## The band gaps of crystals of four elements

In this section we look at 9 crystals of four elements, whose band gaps were calculated with PBE+D3(BJ) in Quantum ESPRESSO and are given in the table below. The starting point for these calculations was a set of structures already relaxed with LDA. Only the mean atomic mass stands apart from the calculated values, because it is determined by the formula.

```
crystal            mean atomic mass (u)  band gap (eV)
Rb2In2Br3F3 (R3m)                 69.73           2.32
LiLa4CuO8 (Cmmm)                  53.87           0.94
AlIn2As2P (Cm)                    72.91           0.88
GaIn2AsP2 (Imm2)                  72.71           0.71
AlIn3As3P (R3m)                   78.40           0.44
Ga2In4As3P3 (Cm)                  76.37           0.38
Zn2Cd2Te3Se (R3m)                102.17           0.36
Zn2Cd2TeSe3 (R3m)                 90.01           0.00
Tl2Cu2Se3S (C2)                  100.60           0.00
```

Among the crystals, 3 contain selenium. Their band gap averages 0.12 eV, and that of the others averages 0.94 eV. In most cases, a crystal with a larger band gap has a lower mean atomic mass, though this should be read as a tendency rather than a strict rule. The tendency does not hold for Zn2Cd2Te3Se and Zn2Cd2TeSe3. With a larger band gap (0.36 eV against 0.00 eV), Zn2Cd2Te3Se still has a higher mean atomic mass (102.17 u against 90.01 u).